### Maximum zone-centre phonon frequency without LO shift, minimum optical phonon frequency and density across crystals of space group I4/mmm

Take 6 crystals of space group I4/mmm. Their maximum zone-centre phonon frequency without LO shift, minimum optical phonon frequency and density, as listed below, were obtained from PET-MAD-S 1.6 calculations in UPET.

```
crystal   max. phonon at Γ, no LO shift (cm⁻¹)  min. optical phonon at Γ (cm⁻¹)  density (g/cm³)
Ti6Ta                                      217                             70.0              6.4
Zr3Sn                                      220                            126.7              7.3
TiGa3                                      265                             87.9              6.9
SrFe2As2                                   319                            111.1              6.5
Zr2HfCN2                                   555                            143.9              9.0
Sr2ZnH6                                   1432                           -326.3              3.9
```

Put the minimum optical phonon frequency next to the density. Where the minimum optical phonon frequency is higher, the density is mostly higher as well. SrFe2As2 and TiGa3 break the pattern. The minimum optical phonon frequency of SrFe2As2 is higher: 111.1 cm⁻¹ against 87.9 cm⁻¹. But its density is lower: 6.5 g/cm³ against 6.9 g/cm³.

If you see a negative phonon frequency below, read it as imaginary. Imaginary frequencies mean the structure is not stable. It would not stay in this form.